Change in volume per atom and distance to the site's neighbours of point defects in crystals that contain sulfur

Listed here are 11 point defects in crystals that contain sulfur and their change in volume per atom and distance to the site's neighbours, each value calculated by UPET with PET-OMat-S+D3(BJ).

\begin{tabular}{lrrrr}
\hline
crystal & crystal structure & defect & change in volume (\%) & mean distance to neighbours (Å) \\
\hline
Cd2SeS & P3m1 & 12.5\% As & 0.83 & 2.557 \\
ZnS & zinc blende & Sn-doped, cell of 32 atoms & 3.46 & 2.704 \\
AgGaS2 & I-42d & 10\% In & 1.31 & 2.468 \\
WMoS4 & Pmma & In-doped, cell of 24 atoms & 3.02 & 2.544 \\
Sb2TeSeS & R3m & Si-doped, cell of 35 atoms & -1.31 & 2.200 \\
BiS2 & C2/m & I-doped, cell of 36 atoms & 2.38 & 2.883 \\
Al8Se5S3 & P3m1 & Sn-doped, cell of 48 atoms & 0.27 & 2.635 \\
WSeS & P-6m2 & Cr-doped, cell of 36 atoms & -0.79 & 2.442 \\
Ga3InSe3S & P3m1 & I-doped, cell of 32 atoms & 1.80 & 2.775 \\
WS2 & P6\_3/mmc & I-doped, cell of 24 atoms & 3.02 & 2.757 \\
WMo3Se2S6 & P3m1 & 16.7\% N & -0.88 & 2.003 \\
\hline
\end{tabular}

Distance to the site's neighbours is largest for I-doped BiS2 (2.883 Å) and smallest for WMo3Se2S6 with 16.7% N (2.003 Å). Crystals with a larger distance to the site's neighbours mostly have a larger change in volume per atom, with some exceptions. I-doped BiS2 and Sn-doped ZnS go against this: I-doped BiS2 has the larger distance to the site's neighbours (2.883 Å against 2.704 Å) but the smaller change in volume per atom (2.38 % against 3.46 %). A further exception is I-doped Ga3InSe3S versus In-doped WMoS4. Despite the larger distance to the site's neighbours of I-doped Ga3InSe3S, 2.775 Å against 2.544 Å, its change in volume per atom is smaller, 1.80 % against 3.02 %. The 6 crystals that contain selenium have a mean distance to the site's neighbours of 2.435 Å, the rest 2.671 Å. Distance to the site's neighbours is almost the same for Cd2SeS with 12.5% As and In-doped WMoS4, 2.557 Å and 2.544 Å, while change in volume per atom differs clearly: 0.83 % against 3.02 %.